Computed basal-plane thermal expansion coefficient at 300 K and basal-plane product of resistivity and mean free path for crystals that contain aluminium

Calculated with PBEsol in VASP 6.6.1, the basal-plane thermal expansion coefficient at 300 K and basal-plane product of resistivity and mean free path of 11 crystals that contain aluminium are collected in the table below.

| crystal | basal-plane thermal expansion coefficient at 300 K (×10⁻⁶/K) | basal-plane product of resistivity and mean free path (×10⁻¹⁶ Ω m²) |
|---|---|---|
| Al2CuAg (P-6m2) | 22 | 9.51 |
| Al2AsP (R-3m) | 16 | 13.28 |
| Al3Ni (P-6m2) | 19 | 9.73 |
| TiAlNiRu (P4mm) | 7 | 12.02 |
| AlNi (R-3m) | 15 | 11.14 |
| SrAl2Si2 (P-3m1) | 9 | 47.58 |
| AlCu (R-3m) | 21 | 6.65 |
| Al2PN (R-3m) | 19 | 11.23 |
| Al3PtRhRu (P4mm) | 10 | 16.87 |
| Al3Cu (I4/mmm) | 21 | 5.95 |
| AlAg (I4_1/amd) | 17 | 8.09 |

The largest basal-plane thermal expansion coefficient at 300 K in the table belongs to Al2CuAg (22 ×10⁻⁶/K), the smallest to TiAlNiRu (7 ×10⁻⁶/K). The basal-plane thermal expansion coefficient at 300 K and the basal-plane product of resistivity and mean free path tend to move in opposite directions: crystals with a larger basal-plane thermal expansion coefficient at 300 K mostly show a smaller basal-plane product of resistivity and mean free path.

An exception is Al3PtRhRu against TiAlNiRu: Al3PtRhRu has the larger basal-plane thermal expansion coefficient at 300 K of the two (10 ×10⁻⁶/K against 7 ×10⁻⁶/K), yet its basal-plane product of resistivity and mean free path of 16.87 ×10⁻¹⁶ Ω m² is larger than that of TiAlNiRu (12.02 ×10⁻¹⁶ Ω m²). The 3 crystals that contain copper have a mean basal-plane thermal expansion coefficient at 300 K of 21 ×10⁻⁶/K, the others one of 14 ×10⁻⁶/K.